Calculated density of states near the Fermi level and density for crystals of space group P3m1 that contain nitrogen

This table covers density of states near the Fermi level and density for 13 crystals of space group P3m1 that contain nitrogen. The numbers come from calculations. They were run in the unnamed plane-wave code with r2SCAN+SOC. The mean atomic mass is known from the formula alone. The calculations do not produce it.

| crystal | mean atomic mass (u) | DOS within 0.2 eV of the Fermi level (states/eV per atom) | density (g/cm³) |
|---|---|---|---|
| Ti3Al2RuN2 | 40.83 | 0.61 | 5.184 |
| Zr2Ta2CN | 95.06 | 0.55 | 10.540 |
| Nb2V2CN3 | 42.72 | 0.51 | 7.178 |
| Ta2Nb2CN3 | 75.22 | 0.49 | 11.327 |
| ZrHf2VN4 | 69.40 | 0.48 | 10.498 |
| Ti3NbAl2N2 | 39.81 | 0.44 | 4.964 |
| ZrNb2CN2 | 52.84 | 0.43 | 7.708 |
| Ta2V2CN | 81.63 | 0.42 | 11.139 |
| Nb2Mo2CN3 | 53.97 | 0.26 | 8.534 |
| ZrHf2CN2 | 81.37 | 0.26 | 11.179 |
| AlInSbN | 69.39 | 0.16 | 5.344 |
| AlSb3PN3 | 58.16 | 0.13 | 4.609 |
| AlIn3PN3 | 55.55 | 0.07 | 5.639 |

The top value of the density belongs to Ta2Nb2CN3: 11.327 g/cm³. The bottom value belongs to AlSb3PN3: 4.609 g/cm³. Compare the density with the mean atomic mass. Crystals with a higher density mostly have a higher mean atomic mass too. This is a tendency, not a rule. Nb2V2CN3 and AlSb3PN3 break this trend. Nb2V2CN3 has the higher density of the two, 7.178 g/cm³ against 4.609 g/cm³. Yet its mean atomic mass is lower: 42.72 u against 58.16 u. AlSb3PN3 has the heavier atoms. Yet it is the less dense of the two. The reason is volume. Each atom of AlSb3PN3 takes up 20.951 Å³, against 9.881 Å³ for Nb2V2CN3. Density is mean atomic mass over volume per atom. The extra volume more than makes up for the extra mass. Ta2Nb2CN3 and Zr2Ta2CN likewise go against the tendency. The density of Ta2Nb2CN3 is 11.327 g/cm³, and that of Zr2Ta2CN is 10.540 g/cm³. The higher density belongs to Ta2Nb2CN3. Even so, Ta2Nb2CN3 has the lower mean atomic mass. Its value is 75.22 u, compared with 95.06 u for Zr2Ta2CN. Zr2Ta2CN is the less dense crystal, although its atoms are heavier. The volume per atom settles it. It is 14.976 Å³ for Zr2Ta2CN and 11.027 Å³ for Ta2Nb2CN3. Density equals mean atomic mass over volume per atom. The larger volume outweighs the larger mass. The mean density is 5.148 g/cm³ for the 5 crystals that contain aluminium. It is 9.763 g/cm³ for the remaining ones. Zr2Ta2CN and ZrHf2VN4 have nearly the same density: 10.540 g/cm³ and 10.498 g/cm³. Their mean atomic mass differs clearly: 95.06 u and 69.40 u.